## Electron affinity, ionisation energy and band gap in a set of films with (110) faces

The table below lists the electron affinity, ionisation energy and band gap of 7 films with (110) faces, as calculated with PBEsol in GPAW 26.7.0 with local orbitals. Before the present calculations, all structures were relaxed with PBE.

```json
[
  {"crystal": "ZnTe(110)", "crystal structure": "zinc blende", "film": "13.1 Å", "electron affinity (eV)": 3.685, "ionisation energy (eV)": 5.22, "band gap (eV)": 1.54},
  {"crystal": "SiC(110)", "crystal structure": "zinc blende", "film": "10.8 Å, H-capped", "electron affinity (eV)": 3.248, "ionisation energy (eV)": 4.98, "band gap (eV)": 1.73},
  {"crystal": "Si(110)", "crystal structure": "Ia-3", "film": "4.7 Å, H-capped", "electron affinity (eV)": 2.848, "ionisation energy (eV)": 4.97, "band gap (eV)": 2.13},
  {"crystal": "Ga5Sb3P2(110)", "crystal structure": "–", "film": "11 Å, P at the surface", "electron affinity (eV)": 4.569, "ionisation energy (eV)": 4.72, "band gap (eV)": 0.15},
  {"crystal": "Ga5Sb3As2(110)", "crystal structure": "–", "film": "11 Å, As at the surface", "electron affinity (eV)": 4.209, "ionisation energy (eV)": 4.59, "band gap (eV)": 0.38},
  {"crystal": "GaSb(110)", "crystal structure": "–", "film": "11 Å, Sb at the surface", "electron affinity (eV)": 3.997, "ionisation energy (eV)": 4.43, "band gap (eV)": 0.43},
  {"crystal": "Ga5Bi2Sb3(110)", "crystal structure": "–", "film": "11 Å, Bi at the surface", "electron affinity (eV)": 3.714, "ionisation energy (eV)": 4.03, "band gap (eV)": 0.32}
]
```

As the electron affinity increases, the band gap mostly decreases. An exception is Ga5Sb3As2(110). Its electron affinity of 4.209 eV exceeds the 3.714 eV of Ga5Bi2Sb3(110), but its band gap, 0.38 eV, is larger than that of Ga5Bi2Sb3(110), 0.32 eV. The largest electron affinity is found for Ga5Sb3P2(110) and the smallest for Si(110). The 4 crystals that contain gallium have a mean electron affinity of 4.122 eV, while the others have one of 3.260 eV. With electron affinity values of 3.685 eV and 3.714 eV, ZnTe(110) and Ga5Bi2Sb3(110) are close in this respect. Their band gaps, 1.54 eV and 0.32 eV, are not.